Table of minimum optical phonon frequency, formation energy and maximum zone-centre phonon frequency without LO shift for crystals of space group Cm

Calculations with MACE-MPA-0 in MACE 0.3.16 gave the minimum optical phonon frequency, formation energy and maximum zone-centre phonon frequency without LO shift shown below for 8 crystals of space group Cm. Mean atomic mass is derived from the formula, not from the calculations.

| crystal | mean atomic mass (u) | min. optical phonon at Γ (cm⁻¹) | formation energy (eV/atom) | max. phonon at Γ, no LO shift (cm⁻¹) |
|---|---|---|---|---|
| GaIn3Sb4 | 113 | 37.5 | −0.13 | 189.3 |
| NiPtRu2 | 114 | 95.5 | 0.06 | 198.4 |
| Cu2GeSe3 | 73 | 43.2 | −0.21 | 240.7 |
| Al3AsP2 | 36 | 83.6 | −0.58 | 419.3 |
| MgZnO2 | 30 | 107.0 | −2.17 | 513.5 |
| Mg2GeS2O2 | 31 | 31.0 | −1.56 | 553.2 |
| Y2ScInN4 | 49 | 108.8 | −1.26 | 563.9 |
| B3AsP2 | 28 | 137.3 | −0.27 | 582.9 |

The formation energy is highest for NiPtRu2, at 0.06 eV/atom, and lowest for MgZnO2, at −2.17 eV/atom. The formation energy and the mean atomic mass tend to rise together. Where the formation energy is higher, the mean atomic mass is mostly higher. One exception is B3AsP2 against Mg2GeS2O2: B3AsP2 has the higher formation energy (−0.27 eV/atom against −1.56 eV/atom), yet its mean atomic mass is lower (28 u against 31 u).